### Surface energy, ionisation energy, electron affinity and band gap calculated for films with (11-20) faces

The surface energy, ionisation energy, electron affinity and band gap of 14 films with (11-20) faces are listed in the table below. All values were calculated at the LDA level with CP2K.

```
crystal	crystal structure	film	surface energy (J/m²)	ionisation energy (eV)	electron affinity (eV)	band gap (eV)
LaYO3(11-20)	P3m1	3.8 Å	1.2	4.593	1.8	2.83
Ga2AsP(11-20)	R3m	5.9 Å	0.9	5.260	5.1	0.18
In2AsP(11-20)	P3m1	6.3 Å	0.7	5.483	4.5	1.03
AlInAs2(11-20)	P3m1	4.1 Å	0.6	5.608	3.8	1.85
MgZnSeS(11-20)	P3m1	8.1 Å	0.5	6.205	3.7	2.53
Zn3Cd2Se2S3(11-20)	R3m	3.9 Å	0.4	6.071	3.6	2.51
Zn2TeSe(11-20)	P3m1	8.3 Å	0.4	5.566	3.6	1.99
ZnHgSe2(11-20)	R3m	8.3 Å	0.3	5.577	4.5	1.09
Ge2SnTe2Se(11-20)	P3m1	4.2 Å	0.3	4.752	4.2	0.57
GaInSbP(11-20)	P3m1	8.4 Å	0.3	4.985	4.1	0.93
InAgSe2(11-20)	P3m1	6.4 Å	0.3	5.448	4.8	0.69
Hg2TeS(11-20)	R3m	6.6 Å	0.3	5.296	4.5	0.81
HgZnTe2(11-20)	R3m	4.4 Å	0.3	5.327	3.5	1.81
CsICl2(11-20)	R-3m	15.0 Å	0.2	5.872	4.0	1.85
```

Crystals with a larger electron affinity tend to have a smaller band gap. An exception is found for MgZnSeS(11-20) and HgZnTe2(11-20). The electron affinity of MgZnSeS(11-20) is larger (3.7 eV against 3.5 eV), yet its band gap is larger (2.53 eV against 1.81 eV). Averaged over the 3 crystals that contain phosphorus, the electron affinity is 4.6 eV. For the rest of the table, the average is 3.8 eV.